# Crystals that contain indium compared by elastic constant C11 and shear modulus

We report elastic constant C11 and shear modulus of 7 crystals that contain indium, all computed with PET-OMAD-S using UPET.

| crystal | structure | C11 (GPa) | shear modulus (GPa) |
|---|---|---|---|
| ScInN2 | P4/nmm | 355 | 112.46 |
| Ga3InN4 | P-43m | 233 | 82.59 |
| In3Os | P4_2/mnm | 184 | 58.47 |
| Al2InBSb4 | P3m1 | 83 | 21.90 |
| Ga2In4Sb5As | P3m1 | 72 | 21.31 |
| Li2MgIn | Heusler | 42 | 21.13 |
| InTlPt | half-Heusler | 114 | 19.07 |

Crystals with a higher shear modulus mostly have a higher elastic constant C11 as well. The trend does not hold for Ga2In4Sb5As and InTlPt: with a higher shear modulus (21.31 GPa against 19.07 GPa), Ga2In4Sb5As has a lower elastic constant C11 (72 GPa against 114 GPa). The shear modulus ranges from 19.07 GPa for InTlPt to 112.46 GPa for ScInN2.